# Crystals that contain chlorine: band gaps

The following values of band gaps were calculated for 10 crystals that contain chlorine with G0W0@PBE, using ABINIT 10.8.3. The crystal structures had been relaxed beforehand with PBE. The mean atomic mass is not a calculated result but follows from the formula.

| crystal | mean atomic mass (u) | band gap (eV) |
|---|---|---|
| KCl (CsCl type) | 37.3 | 7.6 |
| LiCl (rock salt) | 21.2 | 9.0 |
| NaCl (CsCl type) | 29.2 | 6.7 |
| PbCl2 (rutile) | 92.7 | 4.6 |
| NaZnHCl2 (Pmmm) | 32.1 | 4.1 |
| LaClO (P4/nmm) | 63.5 | 6.4 |
| YH2Cl (P6/mmm) | 31.6 | 1.6 |
| PbBrCl (P4/nmm) | 107.5 | 3.8 |
| CaCl2 (fluorite) | 37.0 | 7.4 |
| Na2SbH2Cl (Pm) | 34.2 | 1.6 |

Within this set, the mean atomic mass does not follow the band gap in any clear way. Averaged over the 3 crystals that contain hydrogen, the band gap is 2.4 eV, against 6.5 eV for the rest.